## Computed transverse speed of sound and Poisson's ratio of crystals that contain potassium

What you see in the table are the transverse speed of sound and Poisson's ratio of 8 crystals that contain potassium, calculated with PBEsol+D3 using SIESTA 5.4.2. The column with the mean atomic mass needs no calculation at all. You can read it off the formula.

```
crystal,structure,mean atomic mass (u),transverse speed of sound (km/s),Poisson's ratio
CsKAgSbCl6,F-43m,61,2.0,0.343
KPbF3,cubic perovskite,61,1.7,0.383
KBiO3,R-3,59,2.0,0.320
K2BiSbO6,R3,50,2.3,0.313
KH,rock salt,20,2.7,0.197
K3NaH4,Pm-3m,18,2.8,0.194
KNaH2,P4/mmm,16,3.1,0.193
KNa3H4,Pm-3m,14,3.3,0.177
```

The Poisson's ratio is highest for KPbF3 (0.383) and lowest for KNa3H4 (0.177). If you sort by mean atomic mass, the Poisson's ratio tends to climb along with it. It is a tendency, not a strict rule. Group the crystals into those that contain hydrogen, 4 of them, and the others. The mean Poisson's ratio is 0.190 for the first group and 0.340 for the second.